# Band gap and effective electron mass for a set of crystals that contain yttrium

CP2K calculations with LDA gave the band gap and effective electron mass of the 13 crystals that contain yttrium in the table. The mean atomic mass is taken from the formula, not computed.

```
crystal	mean atomic mass (u)	band gap (eV)	electron mass (mₑ)
YBiI6 (R3)	132.41	2.606	1.92
YScB2O6 (R-3)	25.15	4.615	1.44
Y2O3 (P2_1/m)	45.16	2.624	0.95
Y2ScAlO6 (R-3)	34.57	4.369	0.85
LaYScAlO6 (R3)	39.57	4.271	0.81
YScN2 (P-4m2)	40.47	1.679	0.72
KYTe2 (R-3m)	95.80	0.991	0.40
Y2Al5N7 (R-3m)	29.34	0.323	0.38
YGa2InO6 (R3)	43.92	2.429	0.28
YGaN2 (Pmc2_1)	46.66	1.258	0.25
KYSn2O6 (Amm2)	46.14	1.616	0.23
YScIn2N4 (P-1)	52.44	1.068	0.16
YScIn2N4 (P1)	52.44	0.941	0.15
```

The largest effective electron mass belongs to YBiI6, at 1.92 mₑ, and the smallest effective electron mass to YScIn2N4 (P1), at 0.15 mₑ. A larger band gap generally goes with a larger effective electron mass here, though not in every case. An exception: Y2ScAlO6 has a larger band gap than YBiI6 (4.369 eV against 2.606 eV), yet its effective electron mass is smaller (0.85 mₑ against 1.92 mₑ).